### Band gap, ionisation energy and electron affinity across films with (101) faces that contain oxygen

This covers 11 films with (101) faces that contain oxygen. For each one the table gives band gap, ionisation energy and electron affinity, calculated with HSE06@PBE in GPAW. The structures were relaxed with PBEsol before these calculations.

| crystal | crystal structure | film | band gap (eV) | ionisation energy (eV) | electron affinity (eV) |
|---|---|---|---|---|---|
| ZrSiO4(101) | I4_1/a | 12.9 Å | 5.6 | 7.2 | 1.5 |
| HfO2(101) | – | 9 Å, O at the surface | 6.2 | 8.0 | 1.8 |
| ZrO2(101) | P4_2/nmc | 5.9 Å | 5.7 | 7.8 | 2.1 |
| SiO2(101) | rutile | 6.8 Å | 6.4 | 8.5 | 2.1 |
| HfGeO4(101) | I4_1/a | 8.8 Å | 5.1 | 7.5 | 2.4 |
| Bi2SeO2(101) | I4/mmm | 3.7 Å | 2.4 | 5.6 | 3.2 |
| Zr5Se2O8(101) | – | 15 Å, Se at the surface | 2.4 | 6.4 | 3.9 |
| LaBiSe2O(101) | P4/nmm | 7.9 Å | 0.8 | 4.8 | 4.0 |
| Hf3S2O4(101) | – | 9 Å, S at the surface | 3.6 | 7.7 | 4.1 |
| Zr5S2O8(101) | – | 15 Å, S at the surface | 3.5 | 7.7 | 4.2 |
| GeO2(101) | rutile | 7.3 Å | 3.5 | 8.7 | 5.2 |

LaBiSe2O(101) has the smallest band gap here, 0.8 eV. At the other end is SiO2(101), with 6.4 eV. Ionisation energy and band gap tend to go together. Where the ionisation energy is higher, the band gap is usually larger too. The trend breaks for GeO2(101) and ZrSiO4(101). Their ionisation energies are 8.7 eV and 7.2 eV, their band gaps 3.5 eV and 5.6 eV. So GeO2(101) has the higher ionisation energy but a smaller band gap. The mean band gap is 1.9 eV for the 3 crystals that contain selenium. For all others it is 5.0 eV.